### Computed longitudinal speed of sound, Debye temperature, formation energy and Young's modulus across crystals that contain tin

The table lists longitudinal speed of sound, Debye temperature, formation energy and Young's modulus for 7 crystals that contain tin, calculated with PBEsol in the unnamed plane-wave code.

| crystal | structure | longitudinal speed of sound (km/s) | elastic Debye temperature (K) | formation energy (eV/atom) | Young's modulus (GPa) |
|---|---|---|---|---|---|
| CdSn4Te5 | I4 | 3.451 | 202 | -0.28 | 62 |
| SiSn | NiAs type | 4.310 | 254 | 0.32 | 67 |
| Mg2GeSnP4 | I-4 | 5.607 | 343 | -0.29 | 73 |
| CuSn | NiAs type | 4.197 | 278 | -0.07 | 105 |
| Zn4SiSnO8 | F-43m | 6.314 | 430 | -1.71 | 130 |
| Ni2SnBi | P-6m2 | 4.211 | 283 | -0.17 | 134 |
| MgTiZnSnO6 | R3 | 6.604 | 506 | -2.29 | 161 |

Of all entries, SiSn has the highest formation energy, 0.32 eV/atom, and MgTiZnSnO6 the lowest, -2.29 eV/atom. Across the table, formation energies and Debye temperatures mostly move in opposite directions. Exceptions exist, among them CuSn and CdSn4Te5. The formation energy of CuSn is higher (-0.07 eV/atom versus -0.28 eV/atom), while its Debye temperature is higher (278 K versus 202 K).